**Minimum direct gaps, computed for crystals of two elements**

PySCF calculations with HSE06 supplied the minimum direct gaps of the 11 crystals of two elements tabulated below. All structures were first relaxed with r2SCAN+rVV10. The column of mean atomic masses is taken from the formulas and not from the calculations.

| crystal | structure | mean atomic mass (u) | minimum direct gap (eV) |
|---|---|---|---|
| TlI | CsCl type | 166 | 2.403 |
| GeS | Pnma | 52 | 1.724 |
| TlI | rock salt | 166 | 2.435 |
| TlI | Cmcm | 166 | 2.500 |
| SiC | P-6m2 | 20 | 2.733 |
| TlI | P6_3/mmc | 166 | 3.263 |
| GeSe | Pnma | 76 | 1.404 |
| TiS2 | CdI2 type | 37 | 1.097 |
| PbS | P6_3mc | 120 | 0.781 |
| SnSe | Pnma | 99 | 1.412 |
| BN | P-6m2 | 12 | 5.826 |

Across these crystals, mean atomic masses and minimum direct gaps vary without evident connection.